Here we present mean nearest-neighbour distance, net spin moment per atom and density for 13 crystals of space group I4mm, all calculated with PBE in GPAW.

```
crystal    mean nearest-neighbour distance (Å)  net moment per atom (μB)  density (g/cm³)
CoNiPt                                  2.5334                     0.946            13.64
CoCuPt                                  2.5708                     0.717            13.44
FeCoPt                                  2.5207                     1.625            13.12
CoNiRu                                  2.5202                     0.530            10.18
CoCuRu                                  2.5060                     0.201            10.08
CoNiMo                                  2.5342                     0.406             9.54
HfNbCrN3                                2.0830                     0.376             9.41
LaCeTeO2                                2.6033                     0.200             6.64
SrCeNiO4                                2.0615                     0.137             6.34
K2OsI5Br                                2.9393                     0.222             4.57
K2OsBrF5                                2.2244                     0.222             3.89
K2OsH5Br                                2.0393                     0.222             3.56
K2OsBrCl5                               2.6303                     0.222             3.41
```

Among these crystals, FeCoPt has the largest net spin moment per atom (1.625 μB) and SrCeNiO4 the smallest (0.137 μB). Crystals with a larger net spin moment per atom tend to have a higher density as well. For K2OsBrCl5 and SrCeNiO4 the pattern is reversed: K2OsBrCl5 leads in net spin moment per atom (0.222 μB against 0.137 μB), yet its density is lower (3.41 g/cm³ against 6.34 g/cm³). Likewise, K2OsH5Br combines a larger net spin moment per atom than LaCeTeO2 (0.222 μB compared with 0.200 μB) with a density that is lower (3.56 g/cm³ compared with 6.64 g/cm³). The mean net spin moment per atom comes to 1.096 μB across the 3 crystals that contain platinum, and to 0.274 μB across the others.

The calculations say nothing about whether each of these crystals can be made, and a few are so far only on paper.